## Calculated minimum optical phonon frequencies for crystals that contain niobium

I ran PBE calculations in SIESTA 5.4.2 on 15 crystals that contain niobium to get their minimum optical phonon frequencies. The table gives the results. The mean atomic mass is not a result of the calculations. It follows directly from the formula.

| crystal | structure | min. optical phonon at Γ (cm⁻¹) | mean atomic mass (u) |
|---|---|---|---|
| Sr2LaNbO6 | P4/mmm | −283 | 50 |
| NbAlW | P-6m2 | −215 | 101 |
| Ti7Nb | Im-3m | −118 | 53 |
| Na2TaNbO6 | P4/mmm | −117 | 42 |
| Nb3Zn | Pmm2 | −114 | 86 |
| NbSi | Cmmm | −79 | 60 |
| Na2TaNbO6 | R3 | 64 | 42 |
| Ta7Nb | Im-3m | 88 | 170 |
| RbNbO3 | P4mm | 103 | 45 |
| NbAl2Ni | I4/mmm | 138 | 51 |
| TaNbN2 | P-6 | 151 | 75 |
| TaNb2W | F-43m | 160 | 138 |
| NbAl3 | I4/mmm | 161 | 43 |
| NbP | I4_1md | 177 | 62 |
| NbVC2 | P-6m2 | 201 | 42 |

Of all entries, NbVC2 comes out with the highest minimum optical phonon frequency (201 cm⁻¹), while Sr2LaNbO6 has the lowest (−283 cm⁻¹). As far as I can tell, the mean atomic mass and the minimum optical phonon frequency vary independently in this table. I list imaginary phonon frequencies as negative numbers in the table. Where one appears, the structure is not stable in the form given here.